## Maximum atomic spin moment and gap between filled and empty levels for point defects in crystals that contain silicon

The maximum atomic spin moment and gap between filled and empty levels given below for 8 point defects in crystals that contain silicon were obtained from PBEsol calculations performed with Quantum ESPRESSO 7.5.

| crystal | crystal structure | defect | max. spin moment of an atom (μB) | gap between filled and empty levels (eV) |
|---|---|---|---|---|
| Mg2SiSnN4 | I-4 | Ga-doped, +3% biaxial strain in the (001) plane, cell of 32 atoms | 0.07 | 0.00 |
| MgSiO3 | C2/m | 16.7% Sb | 0.08 | 0.42 |
| Mg2SiO4 | spinel | Al-doped, cell of 28 atoms | 0.12 | 0.00 |
| ZnSiN2 | R3m | Ge-doped, −1.2% biaxial strain in the (0001) plane, cell of 28 atoms | 0.13 | 0.00 |
| Si3Ge3N8 | C2 | Si vacancy (site 2 of 2), cell of 27 atoms | 0.43 | 0.00 |
| ZnSiO3 | R3m | 4.76% N | 0.47 | 0.69 |
| ZrTiSi2O8 | Pm | 12.5% N | 0.50 | 0.51 |
| TiSiO4 | P2/c | 4.17% N | 0.53 | 1.12 |

There is a broad tendency for the maximum atomic spin moment to increase with the gap between filled and empty levels: entries with a larger gap between filled and empty levels mostly show a larger maximum atomic spin moment. A comparison of MgSiO3 with 16.7% Sb and the Si vacancy in Si3Ge3N8 runs against this tendency. MgSiO3 with 16.7% Sb has the larger gap between filled and empty levels of the two (0.42 eV against 0.00 eV), while its maximum atomic spin moment (0.08 μB) is smaller than that of the Si vacancy in Si3Ge3N8 (0.43 μB). The mean gap between filled and empty levels is 0.55 eV for the 5 crystals that contain oxygen and 0.00 eV for those that do not.